Crystals of space group Imm2 and their maximum lasting d-shell moment and maximum instantaneous d-shell moment

I ran PBEsol+DMFT calculations in w2dynamics 1.1.5 on the bands of Quantum ESPRESSO 7.5 for 12 crystals of space group Imm2. The table gives their maximum lasting d-shell moment and maximum instantaneous d-shell moment. The structures were not relaxed with the method used here. That step was done with r2SCAN. The calculations assume a paramagnet at 600 K.

| crystal | max. lasting moment of a d shell (μB) | max. instantaneous moment of a d shell (μB) |
|---|---|---|
| NaLi2Lu3Rh3Sb3 | 0.00 | 1.13 |
| TaNbAs2 | 0.07 | 1.73 |
| TaV3B4 | 0.07 | 1.78 |
| ZrNb2CN2 | 0.08 | 1.63 |
| Nb2CN | 0.10 | 1.63 |
| HfTaMoC3 | 0.12 | 1.74 |
| Al5CoPd3 | 0.30 | 1.36 |
| TiWSi2O8 | 0.93 | 1.44 |
| BaSrRu2O6 | 1.15 | 1.83 |
| InFe2Pb | 1.95 | 2.41 |
| InFe6Pb5 | 2.04 | 2.45 |
| Mn2CdSe2S | 4.81 | 4.83 |

Crystals with a larger maximum instantaneous d-shell moment mostly have a larger maximum lasting d-shell moment as well. It is a tendency, not a strict rule. Against this, TaV3B4 has a larger maximum instantaneous d-shell moment than TiWSi2O8 (1.78 μB against 1.44 μB). Its maximum lasting d-shell moment, 0.07 μB, is smaller than that of TiWSi2O8, 0.93 μB.

Likewise, TaNbAs2 and Al5CoPd3 do not follow it. For maximum instantaneous d-shell moment, TaNbAs2 comes out at 1.73 μB and Al5CoPd3 at 1.36 μB, so TaNbAs2 has the larger maximum instantaneous d-shell moment. For maximum lasting d-shell moment, TaNbAs2 gives 0.07 μB and Al5CoPd3 gives 0.30 μB, so the maximum lasting d-shell moment of TaNbAs2 is smaller. The largest maximum instantaneous d-shell moment belongs to Mn2CdSe2S, with 4.83 μB. The smallest belongs to NaLi2Lu3Rh3Sb3, with 1.13 μB.

Keep in mind that these calculations say nothing about whether each crystal can actually be made. A few are known only on paper.